# Computed volume per atom and density for a set of crystals of space group Pmm2

Here the calculated volume per atom and density are shown for 10 crystals of space group Pmm2. The values come from PET-OMAD-S calculations carried out in UPET 0.3.1.

```
crystal,volume per atom (Å³),density (g/cm³)
AlIn3Sb3As,31.526,5.34
In4SbAsP2,28.229,5.28
Al4SbAs3,24.325,3.88
Ga2In2AsP3,23.323,4.78
TaMoSnC,17.738,9.54
AgPtW2,15.417,18.06
Nb2W2Si3Ge,15.408,9.57
AgPtMo2,15.230,13.49
HfTaCN,11.550,13.85
TaNb3CN3,10.804,9.87
```

The highest density in the table belongs to AgPtW2 (18.06 g/cm³), and the lowest to Al4SbAs3 (3.88 g/cm³). Across most of the table, the crystals with a larger volume per atom are the ones with a lower density. One exception is AgPtW2 compared with TaNb3CN3: its volume per atom is larger, 15.417 Å³ against 10.804 Å³, but its density of 18.06 g/cm³ is higher than the 9.87 g/cm³ of TaNb3CN3. Density depends on the mean atomic mass and the volume per atom, and for AgPtW2 the first of these decides the outcome. Its atoms weigh 168 u on average, compared with 64 u for TaNb3CN3, which makes AgPtW2 the denser crystal despite its larger volume per atom. If only the 4 crystals that contain arsenic are considered, the mean density is 4.82 g/cm³. The remaining crystals give a mean of 12.40 g/cm³.